We calculated the minimum optical phonon frequency, maximum zone-centre phonon frequency without LO shift and density of states near the Fermi level of 9 crystals of space group P6_3/mmc that contain silicon with PBEsol, using the unnamed plane-wave code, and list them in the following table.

\begin{tabular}{lrrr}
\hline
crystal & min. optical phonon at Γ (cm⁻¹) & max. phonon at Γ, no LO shift (cm⁻¹) & DOS within 0.2 eV of the Fermi level (states/eV per atom) \\
\hline
Re2Si & -148.17 & 324.46 & 0.94 \\
Mg2SiPb & -107.98 & 231.54 & 0.52 \\
CdCuSi & -38.61 & 313.38 & 0.39 \\
ThSi & 44.65 & 257.91 & 0.42 \\
Zr2RuSi & 64.30 & 392.91 & 0.76 \\
NaCuSi & 65.35 & 351.84 & 0.55 \\
Mn3Si & 143.34 & 385.92 & 1.40 \\
Sc2Si & 146.50 & 328.59 & 1.26 \\
MnAl2Si & 155.06 & 410.69 & 0.44 \\
\hline
\end{tabular}

Across the table, a higher maximum zone-centre phonon frequency without LO shift and a higher minimum optical phonon frequency generally occur together. Exceptions exist. One is Zr2RuSi, whose maximum zone-centre phonon frequency without LO shift of 392.91 cm⁻¹ is higher than the 328.59 cm⁻¹ of Sc2Si, while its minimum optical phonon frequency of 64.30 cm⁻¹ is lower than the 146.50 cm⁻¹ of Sc2Si. For Re2Si and Sc2Si, the maximum zone-centre phonon frequency without LO shift is almost the same, 324.46 cm⁻¹ and 328.59 cm⁻¹, whereas the minimum optical phonon frequency is clearly different, −148.17 cm⁻¹ and 146.50 cm⁻¹.

The phonon frequencies in the table include negative values. These stand for imaginary frequencies, which show that the structure is not stable in this form.